The table below lists the mean nearest-neighbour distance and lattice parameter b of 6 crystals of space group Fmm2, calculated with rVV10 in VASP. The mean atomic mass is not a result of the calculations but follows directly from the formula.

| crystal | mean atomic mass (u) | mean nearest-neighbour distance (Å) | b (Å) |
|---|---|---|---|
| AlB2N3 | 15.10 | 1.5226 | 8.1794 |
| BP | 20.89 | 1.8562 | 7.5386 |
| BAs | 42.87 | 1.9642 | 7.7448 |
| MnCrAl2Cl4O4 | 30.56 | 2.0514 | 7.4426 |
| MnCoNi2B2 | 42.15 | 2.1360 | 7.2752 |
| FeCoNi2B2 | 42.30 | 2.1368 | 7.1696 |

As a rule, though with some exceptions, the crystals with the larger lattice parameters b have the smaller mean nearest-neighbour distances. For BAs (lattice parameter b 7.7448 Å, mean nearest-neighbour distance 1.9642 Å) and BP (lattice parameter b 7.5386 Å, mean nearest-neighbour distance 1.8562 Å), the tendency fails: the larger lattice parameter b belongs to BAs, yet its mean nearest-neighbour distance is larger. Of all entries, FeCoNi2B2 has the smallest lattice parameter b at 7.1696 Å, and AlB2N3 the largest at 8.1794 Å.